The formation energy and band gap of 8 crystals that contain oxygen were computed with VASP 6.6.1, using r2SCAN, and are shown in the following table. One column, the mean atomic mass, comes from the formula rather than from the calculations.

```
crystal	formation energy (eV/atom)	band gap (eV)	mean atomic mass (u)
Ti3NbO8 (C2/m)	-3.2306	0.0	30.37
ScIn3O6 (Cm)	-2.2891	2.4	48.54
PtO (P4_2/mmc)	-0.4091	0.0	105.54
TiSi2O6 (C222)	-3.0966	4.6	22.23
La6TiVO12 (P-62m)	-3.3578	0.0	56.21
LaYAu2O4 (P-3m1)	-2.4254	3.1	85.72
Cu3Sn4O12 (Im-3)	-1.3857	0.0	45.13
LuAsO3 (R-3c)	-2.1512	0.2	59.58
```

Sorting the crystals by mean atomic mass does not bring the band gap into any recognisable order.